SIESTA 5.4.2 calculations with LDA supplied the formation energy, density and volume per atom of the 10 crystals that contain palladium tabulated below. Only the formula is needed for the mean atomic mass, which is therefore not a result of the calculations.

\begin{tabular}{lrrrr}
\hline
crystal & mean atomic mass (u) & formation energy (eV/atom) & density (g/cm³) & volume per atom (Å³) \\
\hline
Cu3Pd (P6\_3/mmc) & 74.3 & -0.08 & 10.531 & 11.710 \\
CoNiPd2 (P3m1) & 82.6 & 0.09 & 11.110 & 12.348 \\
CoNi2PdGe4 (Pm) & 71.7 & -0.35 & 8.844 & 13.455 \\
NiPdIr2Si3Ge (Pm) & 88.3 & -0.57 & 10.604 & 13.828 \\
NiPdIr2Ge4 (Pm) & 105.0 & -0.35 & 11.783 & 14.799 \\
Pd4SiGe3 (Pm) & 84.0 & -0.51 & 9.089 & 15.338 \\
CuAuPd4Sn2 (Pmmm) & 115.5 & -0.34 & 12.337 & 15.540 \\
TaPd (CsCl type) & 143.7 & -0.04 & 15.055 & 15.849 \\
PdPtSe2 (C2/m) & 114.9 & -0.21 & 10.179 & 18.738 \\
CuPd5Sn6 (P-3m1) & 109.0 & -0.43 & 9.461 & 19.129 \\
\hline
\end{tabular}

In this set the volume per atom is largest for CuPd5Sn6 (19.129 Å³) and smallest for Cu3Pd (11.710 Å³). In most cases, a crystal whose mean atomic mass is higher also has a larger volume per atom. Compared with CuPd5Sn6, CuAuPd4Sn2 has a higher mean atomic mass, 115.5 u against 109.0 u. Even so, its volume per atom of 15.540 Å³ is smaller than that of CuPd5Sn6, 19.129 Å³.